**Quasiparticle mass enhancement and maximum lasting d-shell moment of crystals that contain tungsten**

This entry gives quasiparticle mass enhancement and maximum lasting d-shell moment for 10 crystals that contain tungsten. The values come from PBEsol+DMFT calculations in w2dynamics 1.1.5 on the bands of Quantum ESPRESSO 7.5. Before these calculations, all structures had been relaxed with r2SCAN. DMFT describes the paramagnet at 600 K. The mean atomic mass is not a calculated result. It follows from the formula.

| crystal | mass enhancement | mean atomic mass (u) | max. lasting moment of a d shell (μB) |
|---|---|---|---|
| TiW2CN2 (Amm2) | 1.035 | 75.9 | 0.047 |
| Pd7W (Fm-3m) | 1.046 | 116.1 | 0.042 |
| WMo (Fd-3m) | 1.047 | 139.9 | 0.031 |
| WMo3 (Fm-3m) | 1.076 | 117.9 | 0.091 |
| WMoSi2C4 (P3m1) | 1.076 | 48.0 | 0.201 |
| Ir3Ru3W2 (P-6m2) | 1.079 | 155.9 | 0.059 |
| W2Mo3N5 (P-6m2) | 1.093 | 72.6 | 0.133 |
| VWB4 (Pmma) | 1.154 | 46.3 | 0.220 |
| Ru4W (I4/m) | 1.172 | 117.6 | 0.113 |
| Ti2VWSi4 (Pmm2) | 1.191 | 55.4 | 0.285 |

Quasiparticle mass enhancement and maximum lasting d-shell moment tend to rise together. Where the quasiparticle mass enhancement is larger, the maximum lasting d-shell moment is mostly larger. An example that breaks the trend is WMo, whose quasiparticle mass enhancement of 1.047 is larger than the 1.035 of TiW2CN2, but whose maximum lasting d-shell moment of 0.031 μB is smaller than the 0.047 μB of TiW2CN2. Ti2VWSi4 has the largest maximum lasting d-shell moment in the table, 0.285 μB. WMo has the smallest maximum lasting d-shell moment, 0.031 μB.